### Calculated minimum optical phonon frequency and volume per atom for crystals of two elements

For 9 crystals of two elements, the minimum optical phonon frequency and volume per atom were computed at the PET-OMat-S level with UPET. The values are given in the table.

| crystal | structure | min. optical phonon at Γ (cm⁻¹) | volume per atom (Å³) |
|---|---|---|---|
| Mn2B | I4/mcm | 201.6 | 8.79 |
| Fe5Ni | Cmmm | 115.0 | 11.53 |
| Si7Ge | Pmm2 | 112.4 | 20.77 |
| Pd3Pt5 | I4/mmm | 85.7 | 15.43 |
| Cd4Pt3 | C2/m | 43.0 | 20.98 |
| Co3Pd | P-3m1 | 24.7 | 12.15 |
| Cu5Pt | R-3m | 11.7 | 15.24 |
| Li3La | P4/mmm | -65.9 | 27.04 |
| CO2 | P6_222 | -245.0 | 8.28 |

Of the crystals listed, Li3La had the largest volume per atom (27.04 Å³) and CO2 the smallest (8.28 Å³). The values gave no indication of a clear link between the volume per atom and the minimum optical phonon frequency. In the phonon table, negative frequencies denoted imaginary modes, which indicated that the structure was not stable in this form.